Set: 13 sheets that contain sulfur. Quantities: layer spacing, energy above the bulk and mean nearest-neighbour distance. Source: SevenNet-l3i5+D3(BJ) calculations in SevenNet 0.13.0.

| crystal | form | layer spacing (Å) | energy above the bulk (J/m²) | mean nearest-neighbour distance (Å) |
|---|---|---|---|---|
| WS2 | 2 layers | 6.00 | 0.56 | 2.41 |
| HfS2 | 3 layers | 5.79 | 0.40 | 2.54 |
| W2MoS6 | 2 layers | 5.95 | 0.57 | 2.40 |
| MoTeS | 2 layers | 6.47 | 0.59 | 2.52 |
| WMoS4 | 2 layers | 6.03 | 0.56 | 2.40 |
| W4Se7S | 2 layers | 6.28 | 0.59 | 2.50 |
| Zr2Hf3S10 | 2 layers | 5.79 | 0.40 | 2.55 |
| MgAlGaS4 | 2 layers | 11.88 | 0.59 | 2.34 |
| Sb4Te4SeS | 2 layers | 9.95 | 0.40 | 2.83 |
| PtSn2Se2S4 | 2 layers | 5.51 | 0.41 | 2.52 |
| ZrSn3S8 | 2 layers | 5.70 | 0.35 | 2.57 |
| PtSnS4 | 2 layers | 5.31 | 0.44 | 2.44 |
| GaIn3Se3S | 2 layers | 8.24 | 0.29 | 2.54 |

Split the table by whether the crystals contain tungsten. The 4 that do have a mean energy above the bulk of 0.57 J/m². The others have 0.43 J/m². A higher energy above the bulk usually goes with a smaller mean nearest-neighbour distance in this table. Compare MoTeS and WS2. MoTeS has the higher energy above the bulk, 0.59 J/m² against 0.56 J/m². Its mean nearest-neighbour distance, 2.52 Å, is still larger than the 2.41 Å of WS2.